**Table of maximum gap near the Fermi level and maximum atomic spin moment for point defects in crystals that contain potassium**

Below are calculated values of maximum gap near the Fermi level and maximum atomic spin moment for 8 point defects in crystals that contain potassium. All calculations used r2SCAN in VASP 6.6.1. The crystal structures were relaxed beforehand with a different method, PBE.

<table>
<tr><th>crystal</th><th>crystal structure</th><th>defect</th><th>max. gap near the Fermi level (eV)</th><th>max. spin moment of an atom (μB)</th></tr>
<tr><td>K2NiF4</td><td>I4/mmm</td><td>Ni vacancy, cell of 27 atoms</td><td>1.65</td><td>1.72</td></tr>
<tr><td>CsK3Br4</td><td>Im-3m</td><td>25% Se</td><td>2.73</td><td>0.51</td></tr>
<tr><td>KAgGeF6</td><td>F-43m</td><td>Sb-doped, cell of 36 atoms</td><td>1.69</td><td>0.26</td></tr>
<tr><td>K2BiSbO6</td><td>R3</td><td>Sn-doped, cell of 40 atoms</td><td>1.72</td><td>0.12</td></tr>
<tr><td>KNbO3</td><td>R3m</td><td>Nb vacancy, cell of 34 atoms</td><td>1.88</td><td>0.75</td></tr>
<tr><td>KMgF3</td><td>cubic perovskite</td><td>Cu-doped, cell of 35 atoms</td><td>4.92</td><td>0.79</td></tr>
<tr><td>KTaO3</td><td>P4/mmm</td><td>Ta vacancy, −1% biaxial strain in the (001) plane, cell of 29 atoms</td><td>2.52</td><td>0.70</td></tr>
<tr><td>KAlMo2O8</td><td>P-3m1</td><td>Mo interstitial, cell of 37 atoms</td><td>1.84</td><td>2.08</td></tr>
</table>

Sorting by maximum atomic spin moment gives no clear ordering of the maximum gap near the Fermi level. Of all entries, Cu-doped KMgF3 has the largest maximum gap near the Fermi level (4.92 eV). The smallest belongs to the Ni vacancy in K2NiF4 (1.65 eV).